### Lattice parameter c and elastic constant C44 for a set of crystals of space group P312

The lattice parameter c and elastic constant C44 of 7 crystals of space group P312 were calculated with GPAW 26.7.0 at the PBE level and are collected in the table.

| crystal | c (Å) | C44 (GPa) |
|---|---|---|
| MoGePbO6 | 5.3850 | 34 |
| SrMoGeO6 | 5.4053 | 34 |
| BaMoGeO6 | 5.7653 | 30 |
| NaCaLaBr6 | 6.5857 | 12 |
| CaMoGeO6 | 5.0807 | 37 |
| NaCaLaI6 | 7.1702 | 9 |
| LaTiBiO6 | 5.2202 | 48 |

The highest elastic constant C44 belongs to LaTiBiO6 (48 GPa), the lowest elastic constant C44 to NaCaLaI6 (9 GPa). In most cases a crystal with a larger lattice parameter c has a lower elastic constant C44.

The tendency does not hold for LaTiBiO6 against CaMoGeO6: the lattice parameter c is larger for LaTiBiO6 (5.2202 Å against 5.0807 Å), whereas its elastic constant C44 is higher (48 GPa against 37 GPa). In CaMoGeO6 37 GPa, SrMoGeO6 34 GPa, BaMoGeO6 30 GPa, where one element moves down its group, the elastic constant C44 goes down at every step.